For 14 crystals that contain gold, the formation energy, mean nearest-neighbour distance and density were calculated with PBE+D3(BJ), using VASP 6.6.1. The values are given in the table below.

| crystal | formation energy (eV/atom) | mean nearest-neighbour distance (Å) | density (g/cm³) |
|---|---|---|---|
| Au4Si3 (R-3m) | 0.123 | 2.4617 | 11.904 |
| InAu2HgSn (P-6m2) | -0.100 | 2.8146 | 11.826 |
| CuAu3Sn2Sb2 (P2/m) | -0.090 | 2.7418 | 10.709 |
| Cd2Au2O5 (P-3m1) | -0.222 | 2.2576 | 9.884 |
| CuAu2Br2Cl (P3m1) | -0.003 | 2.6844 | 8.745 |
| InAuNCl (R3m) | 0.266 | 2.4666 | 8.535 |
| Au4C2N3F3 (P-62m) | 0.541 | 1.6650 | 8.033 |
| CuAuBr2 (P-4m2) | -0.103 | 2.6997 | 7.559 |
| ScAuO2 (P3m1) | -1.653 | 1.9929 | 7.444 |
| InAuPCl (Pmn2_1) | -0.185 | 2.4093 | 7.064 |
| InAuI4 (P-3m1) | -0.451 | 3.0086 | 6.780 |
| ScAuTeS (R3m) | -0.712 | 2.5109 | 6.451 |
| Mg3Au (P6_3/mmc) | -0.385 | 2.9009 | 6.111 |
| Ba2AlAuCl8 (P4mm) | -1.665 | 2.6496 | 4.031 |

The density ranges from 4.031 g/cm³ for Ba2AlAuCl8 to 11.904 g/cm³ for Au4Si3. As a rule, the crystals with the higher formation energy are also those with the higher density.

Au4C2N3F3 and InAu2HgSn run against this tendency. Although Au4C2N3F3 has the higher formation energy (0.541 eV/atom, compared with -0.100 eV/atom for InAu2HgSn), its density of 8.033 g/cm³ is lower than the 11.826 g/cm³ of InAu2HgSn. For ScAuO2 and Ba2AlAuCl8, the formation energy is almost equal (-1.653 eV/atom and -1.665 eV/atom), while the density is clearly not (7.444 g/cm³ and 4.031 g/cm³).